## Tin-doped crystals: computed substitution energy and distance to the site's neighbours

The table lists substitution energy and distance to the site's neighbours for 8 tin-doped crystals, calculated at the PET-OMAD-S level with UPET.

| crystal | crystal structure | defect | substitution energy (eV) | mean distance to neighbours (Å) |
|---|---|---|---|---|
| Zr2Hf2CN3 | P3m1 | Sn-doped, cell of 32 atoms | 6.1 | 2.3870 |
| NbC | rock salt | Sn-doped, cell of 32 atoms | 4.9 | 2.2544 |
| Ga3SbAs2 | P3m1 | Sn-doped, cell of 24 atoms | 0.7 | 2.5812 |
| Mo | bcc | Sn-doped, cell of 32 atoms | 0.6 | 2.7832 |
| PdAs2 | Pa-3 | Sn-doped, cell of 24 atoms | 0.3 | 2.5976 |
| Ti2NbAl9 | C2/m | Sn-doped, cell of 36 atoms | 0.3 | 2.8746 |
| GaBi | zinc blende | Sn-doped, cell of 32 atoms | 0.1 | 2.6235 |
| In2Pt | antifluorite | Sn-doped, cell of 24 atoms | -0.2 | 2.7274 |

Sn-doped Zr2Hf2CN3 has the highest substitution energy in the table (6.1 eV), and Sn-doped In2Pt has the lowest substitution energy (-0.2 eV). Where the distance to the site's neighbours is larger, the substitution energy is mostly lower. Compare Sn-doped Mo with Sn-doped GaBi: the distance to the site's neighbours is 2.7832 Å against 2.6235 Å, while the substitution energy is 0.6 eV against 0.1 eV, so the substitution energy of Sn-doped Mo is higher despite its larger distance to the site's neighbours.